# Computed bulk modulus, band gap and formation energy across a set of crystals that contain sulfur

This table reports the bulk modulus, band gap and formation energy of 15 crystals that contain sulfur, calculated with LDA using CP2K. From calculations of this kind alone, it is not clear that all of these crystals can be made, and some exist only on paper.

| crystal | structure | bulk modulus (GPa) | band gap (eV) | formation energy (eV/atom) |
|---|---|---|---|---|
| CdPbSeS | R3m | 66 | 0.366 | −0.47 |
| Ga4TeSeS2 | P3m1 | 33 | 0.284 | −0.56 |
| GeS | rock salt | 76 | 0.000 | −0.35 |
| Pb4TeS3 | Pm-3m | 61 | 0.000 | −0.47 |
| GaCuS2 | P6_3/mmc | 83 | 0.334 | −0.47 |
| SnS | Pnma | 43 | 0.620 | −0.52 |
| GaInS2 | P6_3mc | 37 | 0.887 | −0.67 |
| Al4TeSeS2 | Pm | 34 | 1.504 | −0.67 |
| Zn3Hg2SeS4 | Imm2 | 75 | 0.417 | −0.62 |
| In2Se2S | P-3m1 | 37 | 0.000 | −0.53 |
| MoS2 | P6_3/mmc | 70 | 0.693 | −1.11 |
| Pb3Se2S | Immm | 61 | 0.000 | −0.54 |
| Ga2CdS4 | spinel | 87 | 1.321 | −0.72 |
| Pb4Te3S | Pm-3m | 52 | 0.000 | −0.37 |
| Cd2TeS | Pmn2_1 | 53 | 0.267 | −0.50 |

The lowest formation energy is found for MoS2 (−1.11 eV/atom), the highest formation energy for GeS (−0.35 eV/atom). In most cases, a larger band gap goes together with a lower formation energy. Compared with Pb3Se2S, CdPbSeS has a larger band gap (0.366 eV vs. 0.000 eV) and still a higher formation energy (−0.47 eV/atom vs. −0.54 eV/atom), contrary to the trend.